Calculated values of longitudinal speed of sound, transverse speed of sound, Poisson's ratio and shear modulus for 14 crystals that contain potassium are collected in the table. The calculations used MACE-MPA-0 in MACE 0.3.16.

```json
[
  {"crystal": "K2NbBiO6", "structure": "Fm-3m", "longitudinal speed of sound (km/s)": 6.545, "transverse speed of sound (km/s)": 3.93, "Poisson's ratio": 0.218, "shear modulus (GPa)": 85},
  {"crystal": "KYNb2O6", "structure": "P4/mmm", "longitudinal speed of sound (km/s)": 7.143, "transverse speed of sound (km/s)": 3.52, "Poisson's ratio": 0.339, "shear modulus (GPa)": 64},
  {"crystal": "KLaHf2O6", "structure": "Fm-3m", "longitudinal speed of sound (km/s)": 6.219, "transverse speed of sound (km/s)": 3.51, "Poisson's ratio": 0.266, "shear modulus (GPa)": 92},
  {"crystal": "KLaZr2O6", "structure": "Pmm2", "longitudinal speed of sound (km/s)": 6.451, "transverse speed of sound (km/s)": 3.47, "Poisson's ratio": 0.296, "shear modulus (GPa)": 62},
  {"crystal": "KNb2BiO6", "structure": "Fm-3m", "longitudinal speed of sound (km/s)": 6.107, "transverse speed of sound (km/s)": 3.14, "Poisson's ratio": 0.321, "shear modulus (GPa)": 64},
  {"crystal": "KNa7B4O10", "structure": "P1", "longitudinal speed of sound (km/s)": 5.503, "transverse speed of sound (km/s)": 2.95, "Poisson's ratio": 0.299, "shear modulus (GPa)": 21},
  {"crystal": "KLiNb2O6", "structure": "R3", "longitudinal speed of sound (km/s)": 4.946, "transverse speed of sound (km/s)": 2.81, "Poisson's ratio": 0.262, "shear modulus (GPa)": 28},
  {"crystal": "KHf2BiO6", "structure": "P4/mmm", "longitudinal speed of sound (km/s)": 5.532, "transverse speed of sound (km/s)": 2.80, "Poisson's ratio": 0.328, "shear modulus (GPa)": 65},
  {"crystal": "KNaSb2O6", "structure": "R3", "longitudinal speed of sound (km/s)": 4.525, "transverse speed of sound (km/s)": 2.61, "Poisson's ratio": 0.252, "shear modulus (GPa)": 30},
  {"crystal": "K4ZnCd3O6", "structure": "P1", "longitudinal speed of sound (km/s)": 4.212, "transverse speed of sound (km/s)": 2.14, "Poisson's ratio": 0.326, "shear modulus (GPa)": 19},
  {"crystal": "RbKSn2O3", "structure": "R-3m", "longitudinal speed of sound (km/s)": 3.269, "transverse speed of sound (km/s)": 2.01, "Poisson's ratio": 0.195, "shear modulus (GPa)": 16},
  {"crystal": "KSrIn3P4", "structure": "P-43m", "longitudinal speed of sound (km/s)": 3.720, "transverse speed of sound (km/s)": 1.47, "Poisson's ratio": 0.407, "shear modulus (GPa)": 8},
  {"crystal": "KTlAg6Se4", "structure": "Cm", "longitudinal speed of sound (km/s)": 2.398, "transverse speed of sound (km/s)": 1.12, "Poisson's ratio": 0.362, "shear modulus (GPa)": 8},
  {"crystal": "K2Pd3Te4", "structure": "Fddd", "longitudinal speed of sound (km/s)": 2.118, "transverse speed of sound (km/s)": 0.89, "Poisson's ratio": 0.393, "shear modulus (GPa)": 4}
]
```

Of the crystals in the table, KLaHf2O6 has the highest shear modulus, 92 GPa, and K2Pd3Te4 the lowest shear modulus, 4 GPa. On the whole, the crystals with a higher longitudinal speed of sound are also those with a higher shear modulus, with some exceptions.

Compare KYNb2O6 with KLaHf2O6: KYNb2O6 has the higher longitudinal speed of sound, 7.143 km/s against 6.219 km/s, and still its shear modulus (64 GPa) is lower than that of KLaHf2O6 (92 GPa). Comparing KLaZr2O6 with KHf2BiO6 gives a further exception: the longitudinal speed of sound is higher for KLaZr2O6 (6.451 km/s) than for KHf2BiO6 (5.532 km/s), but the shear modulus is lower for KLaZr2O6 (62 GPa) than for KHf2BiO6 (65 GPa). For the 11 crystals that contain oxygen, the mean shear modulus comes to 50 GPa. The other crystals give a mean of 7 GPa. The longitudinal speed of sound hardly separates KNa7B4O10 (5.503 km/s) from KHf2BiO6 (5.532 km/s). Their shear modulus, however, does: 21 GPa for KNa7B4O10 and 65 GPa for KHf2BiO6.